For this exercise I calculated the ionisation energy and band gap of 7 films with (001) faces with PBEsol, running VASP 6.6.1, and collected the results in the table below. The crystal structures come from an earlier relaxation with r2SCAN.

<table>
<tr><th>crystal</th><th>crystal structure</th><th>film</th><th>ionisation energy (eV)</th><th>band gap (eV)</th></tr>
<tr><td>BiS2(001)</td><td>C2/m</td><td>22.0 Å</td><td>5.0</td><td>1.107</td></tr>
<tr><td>Ag4WO4(001)</td><td>I4/mmm</td><td>9.7 Å</td><td>5.3</td><td>1.400</td></tr>
<tr><td>HfSe2(001)</td><td>P2_1/c</td><td>9.9 Å</td><td>5.3</td><td>0.965</td></tr>
<tr><td>InAs(001)</td><td>Pa-3</td><td>3.8 Å</td><td>5.4</td><td>1.690</td></tr>
<tr><td>RbF(001)</td><td>rock salt</td><td>8.6 Å</td><td>5.8</td><td>4.976</td></tr>
<tr><td>SiGeO4(001)</td><td>P2/c</td><td>9.3 Å</td><td>7.4</td><td>3.406</td></tr>
<tr><td>NaBF4(001)</td><td>Cmcm</td><td>3.5 Å</td><td>9.1</td><td>7.562</td></tr>
</table>

On the whole, ionisation energy rises with band gap in this table, though not in every case. There are exceptions, such as BiS2(001) and HfSe2(001): BiS2(001) has the larger band gap (1.107 eV against 0.965 eV), yet its ionisation energy is lower (5.0 eV against 5.3 eV). The band gap ranges from 0.965 eV for HfSe2(001) up to 7.562 eV for NaBF4(001).